We report the elastic constant C33, maximum zone-centre phonon frequency without LO shift and elastic constant C13 of 8 crystals of space group I4/mmm, calculated at the MACE-MPA-0 level with MACE.

\begin{tabular}{lrrr}
\hline
crystal & C33 (GPa) & max. phonon at Γ, no LO shift (cm⁻¹) & C13 (GPa) \\
\hline
Fe2Au3 & 171.87 & 194 & 122.05 \\
TaNb2 & 236.72 & 180 & 136.32 \\
ZrCo2Pt2 & 242.73 & 186 & 124.87 \\
ZrCo2Sn2 & 151.52 & 249 & 110.78 \\
ZrMn4Al8 & 178.69 & 337 & 44.36 \\
MnCo5Ni2 & 252.65 & 257 & 140.75 \\
CaS2 & 35.05 & 488 & -3.27 \\
Li2Ta2PbO7 & 105.59 & 758 & 72.43 \\
\hline
\end{tabular}

The maximum zone-centre phonon frequency without LO shift ranges from 180 cm⁻¹ for TaNb2 to 758 cm⁻¹ for Li2Ta2PbO7. Crystals with a higher maximum zone-centre phonon frequency without LO shift tend to have a lower elastic constant C13. For MnCo5Ni2 and Fe2Au3 the pattern is reversed: MnCo5Ni2 leads in maximum zone-centre phonon frequency without LO shift (257 cm⁻¹ against 194 cm⁻¹), yet its elastic constant C13 is higher (140.75 GPa against 122.05 GPa).